The band gap, maximum zone-centre phonon frequency without LO shift and shear modulus of crystals that contain phosphorus

For 12 crystals that contain phosphorus, the band gap, maximum zone-centre phonon frequency without LO shift and shear modulus were calculated with PBE+D3(BJ) using the unnamed code and are given below.

| crystal | structure | band gap (eV) | max. phonon at Γ, no LO shift (cm⁻¹) | shear modulus (GPa) |
|---|---|---|---|---|
| TiGePTe2 | R3m | 0.000 | 291.4 | 20 |
| WPI | P6_3mc | 0.000 | 389.4 | 64 |
| P4SeS5 | Cm | 0.000 | 442.7 | 23 |
| Cd2PCl | R3m | 0.000 | 296.1 | 8 |
| MoPI | P6_3mc | 0.000 | 392.1 | 58 |
| Cu2WP2Cl2 | Fmm2 | 0.210 | 449.9 | 18 |
| TaPBr8 | P2/m | 0.274 | 257.0 | 10 |
| Ti2Cd2P3Cl3 | C2/m | 0.307 | 367.6 | 17 |
| SiGe5AsP5 | Cm | 0.343 | 473.4 | 35 |
| SiGeP2 | Cm | 0.346 | 489.7 | 33 |
| Al2PBrCl2 | P2/m | 1.925 | 538.9 | 7 |
| PF5 | I4/m | 6.003 | 923.6 | 9 |

A higher maximum zone-centre phonon frequency without LO shift mostly goes with a larger band gap. The trend does not hold for WPI and TaPBr8. Although the maximum zone-centre phonon frequency without LO shift of WPI is higher (389.4 cm⁻¹ versus 257.0 cm⁻¹), its band gap, 0.000 eV, is smaller than that of TaPBr8, 0.274 eV.

PBE+D3(BJ) tends to underestimate band gaps relative to experiment.